# Results for crystals of space group Pm that contain silicon: transverse speed of sound, longitudinal speed of sound and lattice parameter b

The following table gives the transverse speed of sound, longitudinal speed of sound and lattice parameter b of 18 crystals of space group Pm that contain silicon. Every value in it was calculated with SevenNet-l3i5 in SevenNet 0.13.0.

\begin{tabular}{lrrr}
\hline
crystal & transverse speed of sound (km/s) & longitudinal speed of sound (km/s) & b (Å) \\
\hline
Co2Ni2SiGe3 & 2.30 & 5.3 & 3.239 \\
Pd2PtRuSi4 & 2.28 & 5.1 & 3.339 \\
Pd4Si3Ge & 2.04 & 4.9 & 3.515 \\
PdPtSiGe & 1.66 & 4.2 & 3.579 \\
ZrHfTi2Si8 & 3.71 & 6.6 & 3.600 \\
TaSi3Ge2C2 & 2.59 & 5.5 & 3.302 \\
Si3GeSn2N8 & 3.54 & 7.2 & 3.121 \\
Hf2NiPtSi4 & 1.95 & 4.0 & 3.752 \\
PdPtSi & 1.47 & 4.2 & 3.634 \\
NiPt3Si3Ge & 1.74 & 4.1 & 3.598 \\
NiPd2RuSi4 & 2.50 & 5.6 & 3.312 \\
NiPd3Ir2Si3 & 2.00 & 4.8 & 3.633 \\
ZrV3Si2Ge2 & 2.99 & 6.1 & 3.765 \\
TiV3Co2Pd2Si4 & 3.04 & 6.3 & 3.685 \\
NiIr3Si3Ge & 1.92 & 4.4 & 3.305 \\
NiPt4WMoSi5 & 2.00 & 4.6 & 3.467 \\
Ni6Ru2Si3Ge & 2.38 & 5.5 & 3.735 \\
NiRu3Si3Ge & 2.90 & 6.0 & 3.060 \\
\hline
\end{tabular}

A plot of longitudinal speed of sound against lattice parameter b for these crystals would show no clear trend. At one end of the range in lattice parameter b stands ZrV3Si2Ge2 with 3.765 Å, at the other NiRu3Si3Ge with 3.060 Å. Hf2NiPtSi4 and Ni6Ru2Si3Ge have nearly the same lattice parameter b (3.752 Å and 3.735 Å), but their longitudinal speed of sound differs clearly: 4.0 km/s against 5.5 km/s.